The following table gives calculated values for the maximum gap near the Fermi level and maximum atomic spin moment of 9 silver-doped crystals. All values come from PBE calculations performed in Quantum ESPRESSO.

| crystal | crystal structure | defect | max. gap near the Fermi level (eV) | max. spin moment of an atom (μB) |
|---|---|---|---|---|
| AlInCdO4 | R3m | Ag-doped, cell of 28 atoms | 0.542 | 0.3 |
| ZnGeO3 | R-3 | Ag-doped, cell of 40 atoms | 1.016 | 0.4 |
| SiGe3O8 | Cmmm | Ag-doped, cell of 48 atoms | 1.006 | 0.4 |
| Mg3Zn2O5 | R-3m | Ag-doped, cell of 40 atoms | 0.972 | 0.4 |
| CaMgF4 | Cmmm | Ag-doped, cell of 24 atoms | 4.115 | 0.5 |
| Si3GeO8 | C2 | Ag-doped, cell of 24 atoms | 2.338 | 0.1 |
| MgSbF5 | P2_1/c | Ag-doped, cell of 28 atoms | 3.661 | 0.5 |
| CaPdBr6 | R-3 | Ag-doped, cell of 32 atoms | 0.491 | 0.2 |
| SiO2 | I-42d | Ag-doped, cell of 24 atoms | 4.161 | 0.7 |

As a rule, those crystals whose maximum atomic spin moment is larger also have a maximum gap near the Fermi level that is larger. An exception is Ag-doped Mg3Zn2O5 compared with Ag-doped Si3GeO8. Its maximum atomic spin moment is larger: 0.4 μB versus 0.1 μB. Its maximum gap near the Fermi level is smaller: 0.972 eV versus 2.338 eV. At the upper end of the range of maximum gaps near the Fermi level stands Ag-doped SiO2 with 4.161 eV, and at the lower end Ag-doped CaPdBr6 with 0.491 eV. Splitting the table into the 3 crystals that contain magnesium and the remainder gives mean maximum gaps near the Fermi level of 2.916 eV and 1.592 eV, respectively.